# Surface energy and mean nearest-neighbour distance for a set of films with (010) faces that contain carbon

For 9 films with (010) faces that contain carbon, the table gives the surface energy and mean nearest-neighbour distance as obtained from PET-OMat-S calculations carried out with UPET.

```json
[
  {"crystal": "TaNbC2(010)", "crystal structure": "R-3m", "film": "6.3 Å", "surface energy (J/m²)": 2.9, "mean nearest-neighbour distance (Å)": 2.14},
  {"crystal": "Nb2WCN2(010)", "crystal structure": "Amm2", "film": "13.3 Å", "surface energy (J/m²)": 2.8, "mean nearest-neighbour distance (Å)": 2.18},
  {"crystal": "Zr4CN3(010)", "crystal structure": "C2/m", "film": "8.1 Å", "surface energy (J/m²)": 2.5, "mean nearest-neighbour distance (Å)": 2.19},
  {"crystal": "Ti3MoCN(010)", "crystal structure": "Imm2", "film": "6.3 Å", "surface energy (J/m²)": 1.8, "mean nearest-neighbour distance (Å)": 2.03},
  {"crystal": "TiNb2C3(010)", "crystal structure": "Immm", "film": "4.4 Å", "surface energy (J/m²)": 1.5, "mean nearest-neighbour distance (Å)": 2.12},
  {"crystal": "Si7C(010)", "crystal structure": "Cm", "film": "9.1 Å", "surface energy (J/m²)": 1.2, "mean nearest-neighbour distance (Å)": 2.11},
  {"crystal": "TaNb2CN2(010)", "crystal structure": "Imm2", "film": "6.6 Å", "surface energy (J/m²)": 1.1, "mean nearest-neighbour distance (Å)": 2.15},
  {"crystal": "Si3Ge4SnPbC(010)", "crystal structure": "Cm", "film": "3.9 Å", "surface energy (J/m²)": 0.5, "mean nearest-neighbour distance (Å)": 2.25},
  {"crystal": "Ge5C3(010)", "crystal structure": "Cm", "film": "8.4 Å", "surface energy (J/m²)": 0.3, "mean nearest-neighbour distance (Å)": 1.88}
]
```

Knowing the surface energy of a crystal in this table tells us little about its mean nearest-neighbour distance. The largest mean nearest-neighbour distance in the table belongs to Si3Ge4SnPbC(010) (2.25 Å), the smallest to Ge5C3(010) (1.88 Å).